# The band gap and effective electron mass of crystals of two elements

We calculated the band gap and effective electron mass of 7 crystals of two elements. The calculations used HLE17 and were run in VASP. Before these calculations, the structures had been relaxed with HSE06+D3.

| crystal | band gap (eV) | electron mass (mₑ) |
|---|---|---|
| Bi2Te3 (R3m) | 0.71 | 0.135 |
| Bi2Te3 (R-3m) | 0.79 | 0.145 |
| HgF (I4/mmm) | 1.90 | 0.416 |
| HgI (I4/mmm) | 1.99 | 0.255 |
| HgBr (I4/mmm) | 2.48 | 0.471 |
| HgCl (I4/mmm) | 2.96 | 0.844 |
| CO2 (Pa-3) | 8.46 | 0.828 |

Of all crystals in the table, CO2 has the largest band gap and Bi2Te3 (R3m) the smallest. The band gap and the effective electron mass tend to rise together. A larger band gap usually comes with a larger effective electron mass. HgI and HgF break the tendency. With 1.99 eV, HgI has a larger band gap than HgF, which has 1.90 eV. Yet the effective electron mass of HgI, 0.255 mₑ, is smaller than that of HgF, 0.416 mₑ. The series HgF 1.90 eV, HgCl 2.96 eV, HgBr 2.48 eV, HgI 1.99 eV replaces one element by the next one down its group. The band gap neither rises nor falls all the way.